Listed here are 10 crystals that contain manganese with their net spin moment per atom and degree of spin polarisation near the Fermi level, calculated with PBE in GPAW. We took the structures from earlier relaxations with PBEsol. Mean atomic masses are taken from the formulas, not from the calculations.

| crystal | structure | mean atomic mass (u) | net moment per atom (μB) | degree of spin polarisation (%) |
|---|---|---|---|---|
| MnCo2Si | Heusler | 50.22 | 1.25 | 99 |
| MnNiAs | Pmm2 | 62.85 | 0.72 | 44 |
| Mn6ZnGeC2 | P4/mmm | 49.17 | 0.83 | 42 |
| Mn2Cu2SbAs | P4mm | 72.27 | 0.03 | 2 |
| MnFe3Co2 | P-3m1 | 56.72 | 2.04 | 28 |
| Y2Mn2AlSb | Amm2 | 72.74 | 0.89 | 26 |
| MnGaFeBi | Pmn2_1 | 97.37 | 1.19 | 13 |
| MnSn2 | I4/mcm | 97.45 | 0.66 | 34 |
| TiMnPb2O6 | P4/mmm | 61.32 | 0.30 | 93 |
| La2MnFeO6 | R-3 | 48.46 | 0.10 | 100 |

La2MnFeO6 has the highest degree of spin polarisation near the Fermi level, at 100 %, and Mn2Cu2SbAs the lowest, at 2 %. Crystals with a higher degree of spin polarisation near the Fermi level mostly have a lower mean atomic mass. The tendency does not hold for MnSn2 and Mn2Cu2SbAs. Although the degree of spin polarisation near the Fermi level of MnSn2 is higher (34 % against 2 %), its mean atomic mass is higher (97.45 u against 72.27 u).